Work function and surface energy of films that contain carbon

For 12 films that contain carbon, the work function and surface energy were calculated with PBEsol in VASP. The results are listed in the table below.

```
crystal           crystal structure    film  work function (eV)  surface energy (J/m²)
Ti4C3N(11-20)                  R-3m   4.5 Å               3.949                   3.86
ZrTa4C5(100)                   C2/m  13.7 Å               4.462                   3.83
Ti4CN3(010)                    C2/m   4.5 Å               3.592                   3.37
Nb2C(11-20)               CdI2 type   7.8 Å               3.445                   3.26
Hf2CrCN2(11-20)                P3m1   4.8 Å               3.625                   3.20
Zr2Ti2CN3(11-20)                R3m   6.3 Å               3.192                   3.00
TiNbAlC(10-10)                P-3m1   5.3 Å               4.383                   2.79
VGaC2(11-20)                    R3m   4.9 Å               4.123                   2.08
Hf3TiC4(110)                 P4/mmm   9.1 Å               4.125                   1.91
Hf4NbC3N2(010)                 Imm2   6.8 Å               3.079                   1.82
Ti3CN2(010)                    Immm   4.2 Å               3.013                   1.73
Si4GeC(010)                      Cm   5.4 Å               5.085                   1.45
```

The work function ranges from 3.013 eV for Ti3CN2(010) to 5.085 eV for Si4GeC(010). Knowing the surface energy of a crystal in this table does not allow a useful estimate of its work function. The 6 crystals that contain nitrogen have a mean work function of 3.408 eV. For the others the mean is 4.271 eV.